**Point defects in crystals that contain sulfur: gap between filled and empty levels and defect formation energy**

For 15 point defects in crystals that contain sulfur, we calculated the gap between filled and empty levels and defect formation energy with PBE in GPAW 26.7.0, and the results are gathered in the table below.

```
crystal   crystal structure                                                                        defect  gap between filled and empty levels (eV)  defect formation energy (eV)
Li2S                   Immm         Li vacancy, +3.6% biaxial strain in the (110) plane, cell of 23 atoms                                     0.000                         3.313
LiGaS2                  R3m                                                  Li vacancy, cell of 27 atoms                                     0.000                         3.278
ZnS             zinc blende                                              H interstitial, cell of 33 atoms                                     0.000                         2.400
Mn2AsPS6                  –                                           Mn vacancy, sheet, cell of 29 atoms                                     0.000                         1.075
ReTeS                 F-43m                                              H interstitial, cell of 25 atoms                                     0.000                         1.432
KLuS2                  R-3m                                                   K vacancy, cell of 27 atoms                                     0.000                         3.037
KLi2PS4               I-42m                                             S-on-P antisite, cell of 32 atoms                                     0.000                         3.484
MnS                   I-4m2                                              S interstitial, cell of 33 atoms                                     0.000                         2.665
Mg3TeSeS               P3m1                          Mg vacancy (next to 1 Se and 3 Te), cell of 53 atoms                                     0.000                         3.213
GaCuSeS                  Cc  S-on-Se antisite, +0.75% biaxial strain in the (001) plane, cell of 32 atoms                                     0.319                        −0.179
Cd6Se5S                P3m1                              S-on-Se antisite (site 4 of 5), cell of 36 atoms                                     0.568                        −0.026
Ga2Se2S                  P1                              S-on-Se antisite (site 3 of 4), cell of 30 atoms                                     1.143                        −0.126
Zn5Se2S3                R3m                              S-on-Se antisite (site 1 of 2), cell of 30 atoms                                     1.380                        −0.261
CdZnS2                P-4m2                                           Zn-on-Cd antisite, cell of 32 atoms                                     1.381                        −0.301
KInS2                  R-3m                                            In-on-K antisite, cell of 28 atoms                                     1.537                         1.734
```

Among these crystals, the S-on-P antisite in KLi2PS4 has the highest defect formation energy, at 3.484 eV, and the Zn-on-Cd antisite in CdZnS2 the lowest defect formation energy, at −0.301 eV. There is a general tendency for the defect formation energy to be lower in crystals whose gap between filled and empty levels is larger. An exception appears with the In-on-K antisite in KInS2 and the S-on-Se antisite in GaCuSeS. The defect formation energy of the In-on-K antisite in KInS2 is higher (1.734 eV, against −0.179 eV for the S-on-Se antisite in GaCuSeS), even though the In-on-K antisite in KInS2 has the larger gap between filled and empty levels (1.537 eV, against 0.319 eV). The defect energies are for neutral defects, with atoms exchanged with the pure elements.